For 6 point defects in crystals that contain sulfur we calculated the density of states near the Fermi level and distance to the site's neighbours with PBEsol, using CP2K, and collected the results in the table below.

```
crystal   crystal structure                      defect  DOS within 0.4 eV of the Fermi level (states/eV per atom)  mean distance to neighbours (Å)
TaPbS2             P6_3/mmc  Bi-doped, cell of 32 atoms                                                        0.3                            2.917
ZnCuTeS                 R3m                      25% Sb                                                        0.4                            2.672
NbWTe2S2                  –             16.7% Ta, sheet                                                        0.7                            2.617
Mo4Te5S3                  –               20% As, sheet                                                        0.4                            2.563
NbSeS                     –                25% P, sheet                                                        0.8                            2.461
NiS               NiAs type                    5.56% Cu                                                        0.7                            2.426
```

NbSeS with 25% P has the highest density of states near the Fermi level in the table, at 0.8 states/eV per atom. The lowest density of states near the Fermi level belongs to Bi-doped TaPbS2, at 0.3 states/eV per atom. As a rule, the density of states near the Fermi level is lower where the distance to the site's neighbours is larger. This is a tendency, not a strict law. NbWTe2S2 with 16.7% Ta and Mo4Te5S3 with 20% As are an example where the tendency fails: the distance to the site's neighbours of NbWTe2S2 with 16.7% Ta is larger (2.617 Å against 2.563 Å), and still its density of states near the Fermi level, 0.7 states/eV per atom, is higher than the 0.4 states/eV per atom found for Mo4Te5S3 with 20% As.